Below are 6 crystals that contain gallium. We calculated their minimum optical phonon frequency and effective hole mass with r2SCAN, using VASP 6.6.1.

| crystal | min. optical phonon at Γ (cm⁻¹) | hole mass (mₑ) |
|---|---|---|
| AlGaInN3 (P3m1) | 96.44 | 0.70 |
| Ga2CdSe4 (I-4) | 64.15 | 0.36 |
| CaGaGeH (P3m1) | 144.16 | 0.26 |
| Al2GaAs2P (I-4m2) | 93.86 | 0.25 |
| AlGa2Sb2P (P3m1) | 44.31 | 0.14 |
| AlGaIn2As4 (P-42m) | 56.10 | 0.12 |

Crystals with a higher minimum optical phonon frequency tend to have a larger effective hole mass as well. The trend is not strict. For CaGaGeH the minimum optical phonon frequency is 144.16 cm⁻¹, for AlGaInN3 it is 96.44 cm⁻¹. So CaGaGeH has the higher minimum optical phonon frequency. But the effective hole mass of CaGaGeH (0.26 mₑ) is smaller than that of AlGaInN3 (0.70 mₑ). Of all crystals in the table, AlGaInN3 has the largest effective hole mass (0.70 mₑ). AlGaIn2As4 has the smallest effective hole mass (0.12 mₑ).